A table of crystals of space group P-43m that contain nitrogen with their formation energy and mean nearest-neighbour distance

The table below lists the formation energy and mean nearest-neighbour distance of 11 crystals of space group P-43m that contain nitrogen, as calculated with PBEsol in Quantum ESPRESSO. Unlike the other columns, the mean atomic mass is not calculated but obtained from the formula of each crystal.

```json
[
  {"crystal": "In4Sb3N", "formation energy (eV/atom)": 0.1230, "mean nearest-neighbour distance (Å)": 2.456, "mean atomic mass (u)": 104.8},
  {"crystal": "In4PN3", "formation energy (eV/atom)": 0.0607, "mean nearest-neighbour distance (Å)": 2.234, "mean atomic mass (u)": 66.5},
  {"crystal": "In3BN4", "formation energy (eV/atom)": -0.0740, "mean nearest-neighbour distance (Å)": 1.827, "mean atomic mass (u)": 51.4},
  {"crystal": "Ga4PN3", "formation energy (eV/atom)": -0.3640, "mean nearest-neighbour distance (Å)": 2.032, "mean atomic mass (u)": 44.0},
  {"crystal": "LaSc3N4", "formation energy (eV/atom)": -1.5584, "mean nearest-neighbour distance (Å)": 2.147, "mean atomic mass (u)": 41.2},
  {"crystal": "Li4Zn4P3N", "formation energy (eV/atom)": -0.4364, "mean nearest-neighbour distance (Å)": 2.242, "mean atomic mass (u)": 33.0},
  {"crystal": "Li4Zn4PN3", "formation energy (eV/atom)": -0.3051, "mean nearest-neighbour distance (Å)": 2.177, "mean atomic mass (u)": 30.2},
  {"crystal": "GaAl3N4", "formation energy (eV/atom)": -1.2779, "mean nearest-neighbour distance (Å)": 1.903, "mean atomic mass (u)": 25.8},
  {"crystal": "Al4PN3", "formation energy (eV/atom)": -0.9974, "mean nearest-neighbour distance (Å)": 1.992, "mean atomic mass (u)": 22.6},
  {"crystal": "B3AsN4", "formation energy (eV/atom)": -0.0682, "mean nearest-neighbour distance (Å)": 1.680, "mean atomic mass (u)": 20.4},
  {"crystal": "B4PN3", "formation energy (eV/atom)": -0.6639, "mean nearest-neighbour distance (Å)": 1.660, "mean atomic mass (u)": 14.5}
]
```

In most cases, the crystals whose mean nearest-neighbour distance is larger are also those whose mean atomic mass is higher. Consider, as a counterexample, Li4Zn4PN3 and In3BN4. The mean nearest-neighbour distance is 2.177 Å for Li4Zn4PN3 and 1.827 Å for In3BN4, whereas the mean atomic mass is 30.2 u and 51.4 u, so the mean atomic mass of Li4Zn4PN3 is lower despite its larger mean nearest-neighbour distance.